We calculated the mean nearest-neighbour distance and minimum direct gap of 6 films with (100) faces that contain oxygen with PBEsol+D3(BJ), using SIESTA, and collected the results in this table.

| crystal | crystal structure | film | mean nearest-neighbour distance (Å) | minimum direct gap (eV) |
|---|---|---|---|---|
| La3Ga3Se2O7(100) | – | 8 Å, Se at the surface | 2.109 | 0.943 |
| ZnO(100) | P4_2/mnm | 5.5 Å | 1.873 | 1.686 |
| Si3GeO8(100) | Cmmm | 9.1 Å | 1.753 | 2.740 |
| La3Ga3S2O7(100) | – | 8 Å, S at the surface | 2.090 | 1.565 |
| LaGaO3(100) | – | 8 Å, O at the surface | 2.030 | 2.539 |
| ZnCdO2(100) | Pmn2_1 | 6.8 Å | 1.983 | 1.123 |

There is a general tendency here: the mean nearest-neighbour distance is mostly smaller where the minimum direct gap is larger. La3Ga3S2O7(100) doesn't follow this tendency: its minimum direct gap is larger than that of ZnCdO2(100) (1.565 eV against 1.123 eV), yet its mean nearest-neighbour distance is larger (2.090 Å against 1.983 Å). The minimum direct gap ranges from 0.943 eV for La3Ga3Se2O7(100) up to 2.740 eV for Si3GeO8(100).